Crystals of space group P4/nmm: degree of spin polarisation near the Fermi level and density

The values in the following table are degree of spin polarisation near the Fermi level and density for 8 crystals of space group P4/nmm, all computed with PBEsol in GPAW 26.7.0.

| crystal | degree of spin polarisation (%) | density (g/cm³) |
|---|---|---|
| PdRuGe | 0.65 | 10.3 |
| CeRuPO | 59.44 | 7.7 |
| FeRu | 1.10 | 10.7 |
| CoRu | 12.37 | 11.1 |
| FeNi | 16.74 | 8.8 |
| MnAlPb | 8.91 | 8.8 |
| CsMnP | 51.82 | 4.1 |
| CeGa2Pd2 | 51.63 | 8.9 |

On the whole, the density falls as the degree of spin polarisation near the Fermi level rises: where the degree of spin polarisation near the Fermi level is higher, the density is mostly lower. CoRu and PdRuGe go against this tendency. CoRu has the higher degree of spin polarisation near the Fermi level (12.37 % against 0.65 %), yet its density is higher (11.1 g/cm³ against 10.3 g/cm³). CoRu has the highest density here, at 11.1 g/cm³, and CsMnP the lowest, at 4.1 g/cm³.